### Computed values of mean nearest-neighbour distance, layer spacing and energy above the bulk for sheets that contain bromine

For 7 sheets that contain bromine, the mean nearest-neighbour distance, layer spacing and energy above the bulk were calculated with PET-OMat-S+D3(BJ) using UPET. The results are collected in the following table.

\begin{tabular}{lrrrr}
\hline
crystal & form & mean nearest-neighbour distance (Å) & layer spacing (Å) & energy above the bulk (J/m²) \\
\hline
AuBr & 5 layers & 2.4877 & 6.20 & 0.32 \\
Zr2BrN2Cl & 2 layers & 2.3629 & 9.46 & 0.31 \\
Zn2PBr & 2 layers & 2.3670 & 6.80 & 0.31 \\
TiBrN & 2 layers & 2.2029 & 8.25 & 0.29 \\
GaCuBr4 & 3 layers & 2.5448 & 6.09 & 0.26 \\
MgBr2 & 4 layers & 2.6741 & 6.25 & 0.22 \\
SbBr3 & 2 layers & 2.8277 & 6.43 & 0.18 \\
\hline
\end{tabular}

On the whole, the mean nearest-neighbour distance is smaller where the energy above the bulk is higher, though the tendency is not strict. AuBr and TiBrN run against this tendency. AuBr has the higher energy above the bulk of the two (0.32 J/m² against 0.29 J/m²), yet its mean nearest-neighbour distance is larger (2.4877 Å against 2.2029 Å).